The table lists volume per atom, density and minimum direct gap for 8 crystals of space group R-3m that contain nitrogen. All values were calculated with rSCAN in VASP.

| crystal | volume per atom (Å³) | density (g/cm³) | minimum direct gap (eV) |
|---|---|---|---|
| RbTaN2 | 14.6 | 8.4 | 2.09 |
| NaTaN2 | 11.8 | 8.1 | 2.20 |
| Ge3Sn3N8 | 11.6 | 7.0 | 0.93 |
| ScGaN2 | 10.4 | 5.7 | 3.30 |
| Si3Ge3N8 | 9.1 | 5.4 | 3.30 |
| Ba2NCl | 27.6 | 4.9 | 1.24 |
| ScAlN2 | 9.8 | 4.2 | 3.00 |
| Li5NCl2 | 13.5 | 1.8 | 2.63 |

Sorted by volume per atom, the crystals show a mostly falling minimum direct gap. A crystal with a larger volume per atom usually has a smaller minimum direct gap. RbTaN2 does not follow this. Its volume per atom is larger than that of Ge3Sn3N8, 14.6 Å³ against 11.6 Å³. Yet its minimum direct gap is larger: 2.09 eV against 0.93 eV.